For 17 crystals that contain niobium, we calculated the density and mean nearest-neighbour distance with PBE in VASP 6.6.1, and the results are listed in the table. One column is not a result of the calculations at all: the mean atomic mass is given by the formula.

\begin{tabular}{lrrrr}
\hline
crystal & structure & density (g/cm³) & mean nearest-neighbour distance (Å) & mean atomic mass (u) \\
\hline
NbInO4 & Cmc2\_1 & 5.55 & 1.95 & 45.3 \\
Nb3VO8 & Cmmm & 5.45 & 2.01 & 38.1 \\
LuNbO4 & Cmmm & 7.01 & 2.03 & 55.3 \\
TaNbN2 & Pmc2\_1 & 9.62 & 2.05 & 75.5 \\
ScNbPb2O6 & P4/mmm & 7.82 & 2.16 & 64.8 \\
TaNb5C2N4 & C2/m & 9.14 & 2.19 & 60.5 \\
Nb2CN & Pmmm & 7.96 & 2.21 & 53.0 \\
TiTa3NbC5 & Imm2 & 11.18 & 2.21 & 74.4 \\
HfNb2N3 & P-3m1 & 10.16 & 2.22 & 67.7 \\
Ta4NbC5 & I4/mmm & 12.96 & 2.23 & 87.7 \\
Nb4C3N & Fmm2 & 7.66 & 2.25 & 52.7 \\
TaNb2P3 & Amm2 & 7.96 & 2.54 & 76.6 \\
Nb6Fe7 & R-3m & 8.65 & 2.56 & 73.0 \\
NbCr2 & cubic Laves & 7.83 & 2.59 & 65.6 \\
Nb3Al & Pm-3n & 7.25 & 2.67 & 76.4 \\
Nb6InSn & Pm-3 & 8.73 & 2.71 & 98.9 \\
NbSbTe8 & P4/m & 6.24 & 2.92 & 123.5 \\
\hline
\end{tabular}

On the whole, mean nearest-neighbour distance and mean atomic mass move in the same direction here. Crystals with a larger mean nearest-neighbour distance mostly show a higher mean atomic mass. The tendency does not hold everywhere. Take Nb4C3N and TaNbN2: Nb4C3N has the larger mean nearest-neighbour distance, 2.25 Å against 2.05 Å, but its mean atomic mass of 52.7 u is lower than the 75.5 u of TaNbN2.

NbCr2 and Ta4NbC5 form another exception. NbCr2 has the larger mean nearest-neighbour distance (2.59 Å against 2.23 Å), yet its mean atomic mass is lower, with 65.6 u compared with 87.7 u for Ta4NbC5. With 2.23 Å and 2.25 Å, Ta4NbC5 and Nb4C3N are almost equal in mean nearest-neighbour distance, yet the mean atomic mass is 87.7 u for Ta4NbC5 and 52.7 u for Nb4C3N. Of all the crystals listed, NbSbTe8 has the largest mean nearest-neighbour distance (2.92 Å) and NbInO4 the smallest (1.95 Å). Keep in mind that PBE tends to give slightly larger volumes than measured, which makes the densities slightly too low.